# Survey of crystals of space group F-43m that contain oxygen: lattice parameter a, formation energy, maximum zone-centre phonon frequency without LO shift and minimum optical phonon frequency

The table lists the lattice parameter a, formation energy, maximum zone-centre phonon frequency without LO shift and minimum optical phonon frequency of 9 crystals of space group F-43m that contain oxygen, all calculated with MACE-MPA-0 in MACE.

```
crystal     a (Å)  formation energy (eV/atom)  max. phonon at Γ, no LO shift (cm⁻¹)  min. optical phonon at Γ (cm⁻¹)
CaZrTiPbO6   8.12                      −2.856                                 821.8                             −191
ZrHfSnPbO6   8.35                      −2.565                                 810.7                             −193
SiGe6O8      9.86                      −1.644                                 806.4                              −86
SrHfTiPbO6   8.11                      −2.996                                 795.9                             −122
BaSrHfTiO6   8.16                      −3.383                                 780.2                              −45
BaZrTiSnO6   8.21                      −2.846                                 772.7                             −149
LaNbAlPbO6   7.92                      −2.688                                 732.8                             −142
SrHfNbPbO6   8.27                      −2.785                                 696.8                             −120
Zn4TeO7      8.72                      −1.360                                 624.3                               49
```

SiGe6O8 has the largest lattice parameter a in the table, 9.86 Å, and LaNbAlPbO6 has the smallest, at 7.92 Å. Crystals with a larger lattice parameter a mostly have a higher formation energy as well. Compare BaSrHfTiO6 with LaNbAlPbO6: a larger lattice parameter a for BaSrHfTiO6 (8.16 Å against 7.92 Å) comes with a lower formation energy (−3.383 eV/atom against −2.688 eV/atom). A negative value in the frequency column is an imaginary frequency by convention. It indicates that this form of the structure is not stable.